The table below lists the density and bulk modulus of 12 crystals of three elements, calculated with PET-OMAD-S in UPET.

<table>
<tr><th>crystal</th><th>structure</th><th>density (g/cm³)</th><th>bulk modulus (GPa)</th></tr>
<tr><td>LuYIn6</td><td>P4/mmm</td><td>8.42</td><td>61.30</td></tr>
<tr><td>ZrNb7N8</td><td>Pmmm</td><td>8.33</td><td>313.00</td></tr>
<tr><td>Hg2TeSe</td><td>R3m</td><td>7.95</td><td>44.36</td></tr>
<tr><td>GeSn3C2</td><td>P3m1</td><td>6.41</td><td>88.63</td></tr>
<tr><td>Ti3Mo3Si5</td><td>Cm</td><td>5.81</td><td>160.38</td></tr>
<tr><td>ScZr2C3</td><td>I4/mmm</td><td>5.77</td><td>205.12</td></tr>
<tr><td>AlB4Sb5</td><td>Imm2</td><td>5.72</td><td>85.71</td></tr>
<tr><td>Ga2In5Sb7</td><td>R3m</td><td>5.65</td><td>42.31</td></tr>
<tr><td>SiGe5C4</td><td>Cm</td><td>5.43</td><td>118.53</td></tr>
<tr><td>Ga2InAs3</td><td>I-4m2</td><td>5.41</td><td>59.64</td></tr>
<tr><td>LiGaC</td><td>half-Heusler</td><td>4.89</td><td>127.04</td></tr>
<tr><td>Li3SbO4</td><td>Pmn2_1</td><td>3.76</td><td>59.61</td></tr>
</table>

The density and the bulk modulus show no clear relation in this table. Split by whether they contain indium, the crystals give mean values of bulk modulus of 54.42 GPa for the 3 that do and 133.60 GPa for those that do not. Among these crystals, the highest bulk modulus belongs to ZrNb7N8, at 313.00 GPa, and the lowest to Ga2In5Sb7, at 42.31 GPa.